Mean nearest-neighbour distance, density of states near the Fermi level and surface energy across films that contain platinum

Below are the mean nearest-neighbour distance, density of states near the Fermi level and surface energy of 11 films that contain platinum, all computed with PBEsol using the unnamed code.

```
crystal           crystal structure    film  mean nearest-neighbour distance (Å)  DOS within 0.2 eV of the Fermi level (states/eV per atom)  surface energy (J/m²)
Pd5PtSi3(010)                  Amm2  11.1 Å                               2.4020                                                       0.27                   1.73
Ni2Pd3PtSi3(010)               Amm2  15.8 Å                               2.3395                                                       0.29                   2.14
PtBi2(001)                     Pa-3   6.7 Å                               2.6860                                                       0.33                   0.68
AlCu3Pt4(100)                I4/mmm   9.9 Å                               2.5743                                                       0.36                   2.10
Zn2NiPt(110)                   Pmmm  10.7 Å                               2.5137                                                       0.39                   1.62
ZrPtSi2(010)                 Pmn2_1  11.5 Å                               2.5046                                                       0.47                   2.05
HfPtSi2(010)                 Pmn2_1   5.7 Å                               2.4798                                                       0.50                   1.74
CoPtSi2(100)                 Pmn2_1   6.8 Å                               2.2582                                                       0.57                   2.20
NiPtGe(100)                    Pmmn   5.6 Å                               2.3459                                                       0.58                   1.46
V8Pt(101)                    I4/mmm   5.7 Å                               2.4121                                                       1.42                   3.01
NiPt3(001)                     C2/c   8.9 Å                               2.6342                                                       1.67                   1.87
```

NiPt3(001) tops the table in density of states near the Fermi level with 1.67 states/eV per atom, while Pd5PtSi3(010) is at the bottom with 0.27 states/eV per atom. Across these crystals, density of states near the Fermi level and surface energy do not follow each other in any clear way.